Below are the minimum optical phonon frequencies of 13 crystals that contain vanadium. The calculations used SevenNet-0 as implemented in SevenNet 0.13.0. The mean atomic mass was obtained from the formula and is not an output of the runs.

| crystal | mean atomic mass (u) | min. optical phonon at Γ (cm⁻¹) |
|---|---|---|
| V3Ru (Fm-3m) | 63.5 | 82 |
| TiNbV2O8 (Immm) | 30.9 | −363 |
| TiNbV2O8 (Cmm2) | 30.9 | −97 |
| VNiPt2Si2 (Pmc2_1) | 92.7 | −40 |
| Ta2VN3 (P-6m2) | 75.8 | 86 |
| Lu2VCrO6 (P4/mmm) | 54.9 | −248 |
| V3Cr5 (P4/mmm) | 51.6 | −40 |
| V2CrWN4 (P-3m1) | 49.2 | −92 |
| VW2N3 (P-6m2) | 76.8 | 49 |
| Zr2V2WMo (C2/m) | 94.0 | 53 |
| TaVSi4 (C2/m) | 57.4 | 121 |
| VSnS4 (Cmmm) | 49.6 | −96 |
| YV2AlO8 (I-4) | 28.8 | −181 |

The minimum optical phonon frequency is highest for TaVSi4, at 121 cm⁻¹, and lowest for TiNbV2O8 (Immm), at −363 cm⁻¹. Compared pair by pair, the crystal whose mean atomic mass is higher usually has the higher minimum optical phonon frequency too. The tendency does not hold for VNiPt2Si2 and TaVSi4. Although VNiPt2Si2 has a higher mean atomic mass (92.7 u against 57.4 u), its minimum optical phonon frequency of −40 cm⁻¹ is lower than the 121 cm⁻¹ of TaVSi4. For the 4 entries that contain oxygen, the mean minimum optical phonon frequency comes to −222 cm⁻¹. The other entries average 14 cm⁻¹. A negative frequency in the table stands for an imaginary frequency. It means that the structure is not stable in this form.